Summary of calculated volumes per atom in crystals that contain niobium

We calculated the volumes per atom of 16 crystals that contain niobium with PBE, using the unnamed plane-wave code, and collect the results here. Unlike the other columns, the mean atomic mass is taken from the formula rather than calculated.

| crystal | mean atomic mass (u) | volume per atom (Å³) |
|---|---|---|
| Nb2H3 (P-3m1) | 37.77 | 8.8 |
| Nb2B3C (P4/mmm) | 38.38 | 12.8 |
| NbC2 (C2/c) | 38.98 | 14.0 |
| MgNb2O4 (Cmcm) | 39.16 | 10.6 |
| MgNb2O4 (Pmma) | 39.16 | 11.3 |
| Nb2C3 (P6/mmm) | 44.37 | 15.3 |
| NbCrCl (P4/mmm) | 60.12 | 21.6 |
| NbCl (P4/mmm) | 64.18 | 16.4 |
| TaNb3F2 (P6/mmm) | 82.94 | 27.3 |
| Nb2As (antifluorite) | 86.91 | 19.1 |
| NbAg3 (P6/mmm) | 104.13 | 25.9 |
| NbMo3Te2 (P4/mmm) | 105.99 | 24.2 |
| Nb3Re (Cu3Au type) | 116.23 | 17.7 |
| NbMo2Te6 (P-3m1) | 116.71 | 27.9 |
| YbNb2W3 (P6/mmm) | 151.73 | 28.2 |
| NbW2 (rutile) | 153.53 | 21.1 |

The mean atomic mass and the volume per atom tend to move in the same direction here, so crystals with a higher mean atomic mass generally have a larger volume per atom. The trend does not hold for Nb3Re and TaNb3F2. With 116.23 u against 82.94 u, Nb3Re has the higher mean atomic mass, and still its volume per atom, at 17.7 Å³, is smaller than that of TaNb3F2, at 27.3 Å³. For Nb3Re and NbMo2Te6, the mean atomic mass hardly differs (116.23 u against 116.71 u), whereas the volume per atom does (17.7 Å³ against 27.9 Å³). PBE usually gives volumes slightly larger than measured, and so densities slightly too low.